## Films with (001) faces that contain iron: calculated surface energy and mean nearest-neighbour distance

The surface energy and mean nearest-neighbour distance given here for 14 films with (001) faces that contain iron were obtained by calculation, with PET-OMat-S as the method and UPET as the code.

```
crystal        crystal structure    film  surface energy (J/m²)  mean nearest-neighbour distance (Å)
Fe2Ni(001)                  Cmcm   6.8 Å                   2.41                                2.439
Fe4B3(001)                  C2/c  11.2 Å                   3.36                                1.941
FeAs4(001)                  C2/c  20.7 Å                   0.49                                2.340
FeSi(001)                  P2_13   6.6 Å                   2.20                                2.308
Fe2CoNi(001)                Cmcm   4.1 Å                   2.01                                2.372
FePtSi2(001)                P2_1  14.1 Å                   1.32                                2.319
Fe2Co3(001)               I4/mmm   7.1 Å                   2.57                                2.406
FeS2(001)                   Pa-3   5.3 Å                   1.02                                2.194
FeSbTe(001)               P2_1/c  17.6 Å                   0.70                                2.504
MnFe2Co2(001)               C2/m   8.9 Å                   2.74                                2.421
Mn2Fe3(001)                 Immm  12.5 Å                   2.73                                2.443
FeSe2(001)                  Pa-3   8.6 Å                   0.79                                2.329
FePdSi2(001)                P2_1  14.0 Å                   1.51                                2.344
Fe(001)                      bcc   9.9 Å                   2.67                                2.454
```

Among all entries, FeSbTe(001) shows the largest mean nearest-neighbour distance and Fe4B3(001) the smallest mean nearest-neighbour distance, with values of 2.504 Å and 1.941 Å respectively. The surface energy gives little indication of the mean nearest-neighbour distance here, since the two do not follow each other in any clear way.